For 11 crystals of two elements, the formation energy and product of resistivity and mean free path below were calculated with PBEsol in the unnamed plane-wave code.

| crystal | structure | formation energy (eV/atom) | resistivity × mean free path (×10⁻¹⁶ Ω m²) |
|---|---|---|---|
| CdAg2 | R-3m | −0.03 | 10.1 |
| CuIr3 | P-6m2 | 0.11 | 5.6 |
| InAu3 | Pmm2 | −0.11 | 10.7 |
| Ir2P | antifluorite | −0.44 | 9.1 |
| SrPt2 | cubic Laves | −0.84 | 11.7 |
| TaRe | P4/nmm | −0.15 | 10.3 |
| HfAu2 | I4/mmm | −0.61 | 22.6 |
| Lu4O | Pm-3m | −1.10 | 10.6 |
| In2Ir | I4/mcm | −0.15 | 10.0 |
| Cu2Ir | CdI2 type | 0.08 | 7.9 |
| CaPt5 | P6/mmm | −0.50 | 11.7 |

The largest product of resistivity and mean free path belongs to HfAu2, the smallest to CuIr3. Crystals with a larger product of resistivity and mean free path mostly have a lower formation energy. One exception: InAu3 has a larger product of resistivity and mean free path than Ir2P (10.7 ×10⁻¹⁶ Ω m² against 9.1 ×10⁻¹⁶ Ω m²), while its formation energy is higher (−0.11 eV/atom against −0.44 eV/atom). Another pair runs against the tendency: CaPt5 has the larger product of resistivity and mean free path (11.7 ×10⁻¹⁶ Ω m², against 10.6 ×10⁻¹⁶ Ω m² for Lu4O) but the higher formation energy (−0.50 eV/atom, against −1.10 eV/atom). InAu3 (10.7 ×10⁻¹⁶ Ω m²) and Lu4O (10.6 ×10⁻¹⁶ Ω m²) nearly match in product of resistivity and mean free path. In formation energy they differ clearly, −0.11 eV/atom against −1.10 eV/atom.